Calculated distance to the site's neighbours and change in volume per atom of point defects in crystals that contain mercury

Using SIESTA at the PBEsol level, we calculated the distance to the site's neighbours and change in volume per atom of 13 point defects in crystals that contain mercury. The table summarizes the results.

```
crystal      crystal structure                                                              defect  mean distance to neighbours (Å)  change in volume (%)
GaCuHg2S4                  I-4                                                              25% Ag                            2.492                  -1.7
Hg4Te3Se                 P-43m                                                            16.7% Sb                            2.736                  -0.6
CdHg6Te5Se2                R3m                                                            6.67% Sb                            2.724                  -0.3
ZnHg3Te4                 P-4m2                                                            8.33% Cu                            2.580                  -2.3
CdHgSeS                    R3m                                                              25% Cu                            2.371                  -5.1
Zn3HgTe2S2                P3m1                                                              25% Cl                            2.530                   3.7
MgHg4Te5                 I-4m2                                                              10% Sb                            2.769                  -0.5
Cd3HgS4                   Amm2                                          Ga-doped, cell of 32 atoms                            2.356                  -0.3
HgTe               zinc blende                                          Sc-doped, cell of 32 atoms                            2.803                   0.6
ZnHgSeS                    R3m                    14.3% Au, +3% biaxial strain in the (0001) plane                            2.567                  -0.5
MgHgF4                    Cmmm  S-doped, −0.8% biaxial strain in the (100) plane, cell of 24 atoms                            2.410                   1.0
ZnHgS2                      P2                                                             8.33% I                            2.919                   3.5
Li4HgP2                   R-3m                                          Zn-doped, cell of 28 atoms                            2.550                  -2.5
```

Among these crystals, the distance to the site's neighbours of ZnHgS2 with 8.33% I is largest, at 2.919 Å. That of Ga-doped Cd3HgS4 is smallest, at 2.356 Å. Across these crystals, the distance to the site's neighbours does not follow the change in volume per atom in any evident way. A mean distance to the site's neighbours of 2.690 Å is found for the 6 crystals that contain tellurium, against 2.524 Å for all others.